Change in volume per atom, distance to the site's neighbours and gap between filled and empty levels in point defects in crystals that contain hafnium

The table lists the change in volume per atom, distance to the site's neighbours and gap between filled and empty levels of 13 point defects in crystals that contain hafnium. All values were calculated with r2SCAN in VASP.

| crystal | crystal structure | defect | change in volume (%) | mean distance to neighbours (Å) | gap between filled and empty levels (eV) |
|---|---|---|---|---|---|
| HfSiC2 | P6_3mc | 6.25% N | −0.83 | 2.0024 | 0.00 |
| Ba2HfO4 | I4/mmm | Lu-doped, cell of 35 atoms | 1.36 | 2.1719 | 0.07 |
| HfSi2SnO8 | I-4m2 | 25% In | 7.46 | 1.9913 | 0.00 |
| HfCoBi | half-Heusler | Ru-doped, cell of 24 atoms | 1.82 | 2.7224 | 0.00 |
| ZrHfGe2O8 | I-4 | 25% Ga | 0.93 | 1.8594 | 0.00 |
| HfSn3O8 | C222 | 4.17% N | 0.58 | 2.1170 | 2.05 |
| HfSiO4 | I4_1/amd | Pb-doped, cell of 36 atoms | 1.38 | 2.2509 | 2.33 |
| HfO2 | P2_1/c | N-doped, cell of 24 atoms | 0.96 | 2.2290 | 1.15 |
| HfSnO4 | Cmmm | Sb-doped, cell of 24 atoms | 0.94 | 2.1007 | 0.00 |
| Zr2HfTiO8 | Cmmm | 25% La | 4.63 | 2.3318 | 0.00 |
| HfVO4 | Pmn2_1 | W-doped, cell of 24 atoms | 3.06 | 1.9365 | 0.19 |
| ZrHfTi2O8 | Pm | N-doped, cell of 24 atoms | 1.08 | 1.9775 | 1.28 |
| BaHf2PbO6 | Pmm2 | 8.33% N | 1.31 | 2.1624 | 0.24 |

With 1.36 % and 1.38 %, Lu-doped Ba2HfO4 and Pb-doped HfSiO4 hardly differ in change in volume per atom. In gap between filled and empty levels they clearly do, with 0.07 eV and 2.33 eV. The change in volume per atom and the gap between filled and empty levels show no clear relation in this table.